For 14 crystals of space group P4/mmm, the table lists Fermi velocity and density of states near the Fermi level. These are calculated values, obtained with WC in FLEUR MaX-R8.1. Bear in mind that the structures were relaxed with a different method, PBEsol, before these runs. The mean atomic mass isn't a calculated result, of course: it follows directly from the formula.

| crystal | mean Fermi velocity (×10⁵ m/s) | mean atomic mass (u) | DOS within 0.2 eV of the Fermi level (states/eV per atom) |
|---|---|---|---|
| PtMo | 4.372 | 145.5 | 0.93 |
| ZrAlC2 | 4.504 | 35.6 | 0.60 |
| NiCu3 | 5.033 | 62.3 | 0.56 |
| VPd | 3.856 | 78.7 | 0.93 |
| HfVN2 | 4.113 | 64.4 | 0.71 |
| ZrHfN2 | 10.130 | 74.4 | 0.31 |
| Ir2SiGe | 5.973 | 121.3 | 0.48 |
| AgAu | 12.280 | 152.4 | 0.28 |
| TaNbC2 | 8.634 | 74.5 | 0.33 |
| Cu2AuSn | 10.433 | 110.7 | 0.30 |
| VRh | 4.460 | 76.9 | 1.08 |
| Ni2AuSn | 3.867 | 108.3 | 0.58 |
| Ti2NiMo | 2.932 | 62.6 | 0.91 |
| FeNi | 4.538 | 57.3 | 0.64 |

The Fermi velocity ranges from 2.932 ×10⁵ m/s for Ti2NiMo up to 12.280 ×10⁵ m/s for AgAu. There is a general tendency for the density of states near the Fermi level to be lower where the Fermi velocity is higher. VRh has a higher Fermi velocity than Ni2AuSn (4.460 ×10⁵ m/s against 3.867 ×10⁵ m/s), but its density of states near the Fermi level, 1.08 states/eV per atom, is higher than that of Ni2AuSn, 0.58 states/eV per atom. The 3 crystals that contain gold have a mean Fermi velocity of 8.860 ×10⁵ m/s, compared with 5.322 ×10⁵ m/s for the rest.